## Table of onset of strong absorption, refractive index at 589 nm and extinction coefficient at 193 nm for crystals that contain silicon

The table below lists the onset of strong absorption, refractive index at 589 nm and extinction coefficient at 193 nm of 11 crystals that contain silicon, calculated with r2SCAN (shifted to the HSE06 gap) in VASP. Unlike the other columns, the mean atomic mass is taken from the formula rather than from the calculations.

| crystal | onset of absorption above 10 per μm (eV) | refractive index at 589 nm | mean atomic mass (u) | extinction coefficient at 193 nm |
|---|---|---|---|---|
| Mo3SiGe5 (C2) | 1.23 | 5.457 | 75 | 3.587 |
| CaAu2SiS4 (I222) | 3.44 | 2.548 | 74 | 1.415 |
| CdSiP2 (P-4m2) | 2.95 | 3.140 | 51 | 2.785 |
| ZnSiO3 (R3c) | 7.27 | 1.830 | 28 | 0.016 |
| CdSiAs2 (I-42d) | 2.47 | 3.876 | 73 | 2.555 |
| Ca2AgAu3Si2S8 (P2) | 3.51 | 2.542 | 68 | 1.437 |
| Ca3SiO (Pm-3m) | 0.72 | 3.057 | 33 | 1.584 |
| Cu2SiSe3 (Cc) | 2.05 | 3.463 | 65 | 1.518 |
| Ca12SiSn3O4 (Im-3m) | 0.65 | 2.936 | 46 | 1.579 |
| Sr2SiGeO6 (Pmma) | 6.72 | 1.923 | 37 | 0.132 |
| Si2PN3 (P2_1) | 3.84 | 2.635 | 22 | 1.359 |

- The lowest refractive index at 589 nm is obtained for ZnSiO3 (1.830) and the highest refractive index at 589 nm for Mo3SiGe5 (5.457).
- Where a crystal has a higher refractive index at 589 nm than another, its extinction coefficient at 193 nm is in most cases higher as well.
- A counterexample is given by Cu2SiSe3 and Ca3SiO. Although Cu2SiSe3 has the higher refractive index at 589 nm (3.463 against 3.057), a lower extinction coefficient at 193 nm is obtained for it (1.518 against 1.584).